## Calculated minimum direct gap and electron affinity for films with (11-20) faces

Take 8 films with (11-20) faces. Their minimum direct gap and electron affinity were worked out with r2SCAN+D3(BJ)-ATM in the unnamed plane-wave code, and that is what the table shows. The starting point is a set of structures relaxed with r2SCAN, a different method from the one behind these results.

```
crystal	crystal structure	film	minimum direct gap (eV)	electron affinity (eV)
GaInS3(11-20)	R3c	12.7 Å	1.829	5.1
TiO2(11-20)	P6_222	12.4 Å	3.646	4.0
AlGa4As5(11-20)	R3m	8.0 Å	1.767	4.0
ZnCdSe2(11-20)	P3m1	10.3 Å	2.030	4.0
Cd3Hg2Se2S3(11-20)	R3m	4.3 Å	1.913	4.0
AlGa2AsP2(11-20)	P3m1	3.9 Å	2.390	3.6
Zn4SeS3(11-20)	P3m1	9.6 Å	2.875	3.3
LiNbO2(11-20)	P6_3/mmc	7.2 Å	0.546	2.5
```

Of all the crystals here, the electron affinity is largest for GaInS3(11-20) (5.1 eV) and smallest for LiNbO2(11-20) (2.5 eV). In this table the electron affinity and the minimum direct gap don't show any clear relation to each other. Averaged over the 3 crystals that contain gallium, the electron affinity is 4.2 eV. For the remaining ones it is 3.6 eV.